### Band gaps across crystals of space group P4/mmm

GPAW calculations at the HSE06@PBE level gave the band gaps of the 16 crystals of space group P4/mmm listed here. All calculations use structures relaxed earlier with r2SCAN. Mean atomic mass comes from the formula, not from the calculations.

| crystal | band gap (eV) | mean atomic mass (u) |
|---|---|---|
| CsSnI2Cl | 0.806 | 108.2 |
| CsPbICl2 | 2.143 | 107.6 |
| SrCaTe2 | 2.495 | 95.7 |
| CsSnBr2Cl | 1.023 | 89.4 |
| CsBr2F | 3.079 | 77.9 |
| BiCl2F | 2.017 | 74.7 |
| Ba2Sn3PbO9 | 2.736 | 65.5 |
| Ba3HfSn2O9 | 3.137 | 64.8 |
| Ba3Zr2HfO9 | 5.098 | 61.1 |
| Sr3Hf2SnO9 | 4.689 | 58.8 |
| HfAl2PbO6 | 3.438 | 53.6 |
| CaTaNO2 | 1.872 | 53.4 |
| K2BrCl | 5.880 | 48.4 |
| NaLaZr2O6 | 5.002 | 44.0 |
| SrHfAl2O6 | 3.948 | 41.6 |
| NaN3 | 3.772 | 16.3 |

The band gap tends to be smaller where the mean atomic mass is higher. Compare CsBr2F and CaTaNO2: the mean atomic mass is 77.9 u against 53.4 u, the band gap 3.079 eV against 1.872 eV, so CsBr2F combines a higher mean atomic mass with a band gap that is larger. Mean band gap: 1.763 eV for the 4 crystals that contain caesium, 3.674 eV for the rest.